This table gives calculated values of the density and formation energy for 12 crystals of three elements. All calculations were carried out with PBE in VASP 6.6.1.

| crystal | structure | density (g/cm³) | formation energy (eV/atom) |
|---|---|---|---|
| Hf2TaC3 | P-3m1 | 13.184 | −0.93 |
| CrAuTe2 | P-3m1 | 8.755 | −0.04 |
| AlIn3O6 | R-3 | 6.409 | −1.86 |
| CdHgS2 | R3m | 5.896 | −0.38 |
| Ti2Ni3S2 | R-3m | 5.842 | −0.43 |
| Y3Sb2As | Immm | 5.760 | −1.28 |
| NbAlN | P4/nmm | 5.613 | −0.59 |
| Cd3Te2S | I-4m2 | 5.303 | −0.49 |
| Ni3RuSi8 | P4/mmm | 5.028 | −0.36 |
| Ge4SnS5 | I4/mmm | 4.404 | −0.23 |
| CaMn2O3 | Cmmm | 4.401 | −1.86 |
| ZrAl4C4 | P-3m1 | 3.819 | −0.33 |

Ti2Ni3S2 and Y3Sb2As have nearly the same density (5.842 g/cm³ and 5.760 g/cm³), but clearly different values of formation energy: −0.43 eV/atom and −1.28 eV/atom. Knowing the density of a crystal in this table tells us little about its formation energy.